The calculations cover 13 iridium-doped crystals. They were run with r2SCAN in the unnamed plane-wave code. The table collects the resulting distance to the site's neighbours and change in volume per atom.

```
crystal	crystal structure	defect	mean distance to neighbours (Å)	change in volume (%)
Au5Sn	R32	Ir-doped, cell of 24 atoms	2.9184	-0.847
Au	fcc	Ir-doped, cell of 27 atoms	2.8838	-0.740
Ti	hcp	Ir-doped, cell of 36 atoms	2.8602	-1.008
Zr3Ni3Sb4	I-43d	Ir-doped, cell of 40 atoms	2.7195	1.174
Os	hcp	Ir-doped, cell of 36 atoms	2.7146	0.019
Ni3Pt	Cu3Au type	Ir-doped, cell of 32 atoms	2.5453	-0.138
Ti2AlPt2P	R3m	Ir-doped, cell of 24 atoms	2.5303	-0.322
NiSi	P2_13	Ir-doped, cell of 32 atoms	2.4618	1.271
Cu2ZnSnS4	I-4	Ir-doped, cell of 32 atoms	2.2804	-2.151
LaCd2Ru2B	P4/mmm	Ir-doped, cell of 24 atoms	2.1498	0.029
SnO2	P4_2/mnm	Ir-doped, cell of 24 atoms	2.0155	-1.262
ZrO2	P4_2/nmc	Ir-doped, cell of 48 atoms	1.9975	0.457
MoO3	P2_1/c	Ir-doped, cell of 32 atoms	1.8669	-2.988
```

The distance to the site's neighbours does not follow the change in volume per atom in any clear way. Neither rises nor falls with the other. The range of the change in volume per atom runs from -2.988 % for Ir-doped MoO3 to 1.271 % for Ir-doped NiSi.